Results for films that contain silicon: mean nearest-neighbour distance, density of states near the Fermi level and work function

Using the unnamed code with PBEsol, I obtained the mean nearest-neighbour distance, density of states near the Fermi level and work function of 9 films that contain silicon, listed in the table below.

| crystal | crystal structure | film | mean nearest-neighbour distance (Å) | DOS within 0.2 eV of the Fermi level (states/eV per atom) | work function (eV) |
|---|---|---|---|---|---|
| HfTiMo2Si4(100) | C2/m | 6.3 Å | 2.43 | 0.68 | 4.0 |
| Co2SiSn3(101) | – | 8 Å, Si at the surface | 2.45 | 0.72 | 4.6 |
| ThGaSi(100) | I-4m2 | 8.3 Å | 2.64 | 0.64 | 3.9 |
| ZrHfTi2Si4(100) | – | 10 Å, Hf at the surface | 2.55 | 0.57 | 3.8 |
| HfCo2Si2(100) | I4/mmm | 3.7 Å | 2.30 | 0.86 | 4.8 |
| W2SiGe(11-20) | P-6m2 | 6.3 Å | 2.50 | 0.45 | 4.5 |
| NiPdSiGe(100) | Pmn2_1 | 10.3 Å | 2.33 | 0.36 | 4.7 |
| Pt2SiGe(010) | P2_1/m | 5.5 Å | 2.40 | 0.45 | 4.8 |
| NiSi(001) | – | 14 Å, Ni at the surface | 2.26 | 0.40 | 4.5 |

Crystals with a larger work function tend to have a smaller mean nearest-neighbour distance, although the trend is not without exceptions. This does not hold for Pt2SiGe(010) and NiSi(001). Although the work function of Pt2SiGe(010) is larger (4.8 eV compared with 4.5 eV), its mean nearest-neighbour distance of 2.40 Å is larger than the 2.26 Å of NiSi(001).